# Calculated density of states near the Fermi level, work function, surface energy and mean nearest-neighbour distance of films with (0001) faces

The 10 films with (0001) faces below are listed with their density of states near the Fermi level, work function, surface energy and mean nearest-neighbour distance, computed by r2SCAN in the unnamed plane-wave code.

| crystal | crystal structure | film | DOS within 0.2 eV of the Fermi level (states/eV per atom) | work function (eV) | surface energy (J/m²) | mean nearest-neighbour distance (Å) |
|---|---|---|---|---|---|---|
| Ag(0001) | P6_3/mmc | 11.8 Å | 0.269 | 4.473 | 0.9 | 2.889 |
| Cu(0001) | hcp | 10.3 Å | 0.339 | 4.847 | 1.6 | 2.520 |
| Ti2O3(0001) | R-3c | 4.6 Å | 0.658 | 3.067 | 1.3 | 1.874 |
| HfNi3(0001) | R-3m | 19.0 Å | 0.257 | 4.593 | 2.4 | 2.522 |
| Cu2Sn3(0001) | P6_3/mmc | 18.8 Å | 0.339 | 4.386 | 0.6 | 2.634 |
| Nb3S4(0001) | P6_3/m | 6.7 Å | 0.479 | 4.471 | 1.1 | 2.401 |
| PaPt3(0001) | P6_3/mmc | 7.5 Å | 0.928 | 4.189 | 1.4 | 2.844 |
| Ru3Mo(0001) | P6_3/mmc | 12.9 Å | 0.888 | 4.632 | 2.5 | 2.580 |
| Ti(0001) | hcp | 6.9 Å | 2.082 | 4.505 | 2.3 | 2.787 |
| Co(0001) | hcp | 9.9 Å | 0.816 | 4.986 | 2.3 | 2.423 |

A higher surface energy mostly goes with a larger work function in these crystals. An exception is PaPt3(0001): its surface energy is higher than that of Ag(0001) (1.4 J/m² against 0.9 J/m²), yet its work function is smaller (4.189 eV against 4.473 eV).